Values of distance to the site's neighbours and change in volume per atom are given for 7 point defects in crystals that contain germanium. All were obtained from r2SCAN calculations performed with VASP 6.6.1.

```
crystal     crystal structure                      defect  mean distance to neighbours (Å)  change in volume (%)
Mo3Ge                   Pm-3n  Sn-doped, cell of 32 atoms                            2.827                 1.289
SiGe4Sn                  P3m1  As-doped, cell of 24 atoms                            2.586                 0.911
Si3Ge3Sn2                P3m1                    16.7% Al                            2.611                 0.833
SiGe3                    C2/m                    8.33% Al                            2.474                 0.532
CdCu2GeSe4              I-42m                    6.25% As                            2.420                −0.103
GeSnO4                P-42_1m  Ag-doped, cell of 24 atoms                            2.070                −0.157
Si4GeSn                  P3m1                     12.5% P                            2.502                −0.958
```

Where the change in volume per atom is larger, the distance to the site's neighbours is mostly larger too. CdCu2GeSe4 with 6.25% As and Si4GeSn with 12.5% P are one exception. CdCu2GeSe4 with 6.25% As has the larger change in volume per atom of the two, −0.103 % compared with −0.958 %, while its distance to the site's neighbours, 2.420 Å, is smaller than that of Si4GeSn with 12.5% P, 2.502 Å. The largest and smallest values of the distance to the site's neighbours are those of Sn-doped Mo3Ge (2.827 Å) and Ag-doped GeSnO4 (2.070 Å).